## The lattice parameter a and density of crystals with the rock-salt structure

We calculated the lattice parameter a and density of 11 crystals with the rock-salt structure with rev-vdW-DF2, using VASP 6.6.1, and collect the results here. Unlike the other columns, the mean atomic mass is taken from the formula rather than calculated.

```
crystal,a (Å),density (g/cm³),mean atomic mass (u)
WC,4.37,15.559,98
NiO,4.15,6.930,37
SnO,5.09,6.786,67
GeTe,6.00,6.160,100
BaO,5.53,6.031,77
CuS,4.87,5.511,48
BaSe,6.60,5.000,108
SrO,5.16,4.996,52
ZnS,5.08,4.939,49
SiC,4.06,3.990,20
LiH,4.00,0.825,4
```

In this table, BaSe has the largest lattice parameter a, at 6.60 Å, and LiH the smallest, at 4.00 Å. There is a tendency for the lattice parameter a and the mean atomic mass to rise together, so a larger lattice parameter a usually comes with a higher mean atomic mass. Compare SrO and WC. The lattice parameter a is larger for SrO (5.16 Å against 4.37 Å), but the mean atomic mass of SrO is lower (52 u against 98 u), contrary to the trend.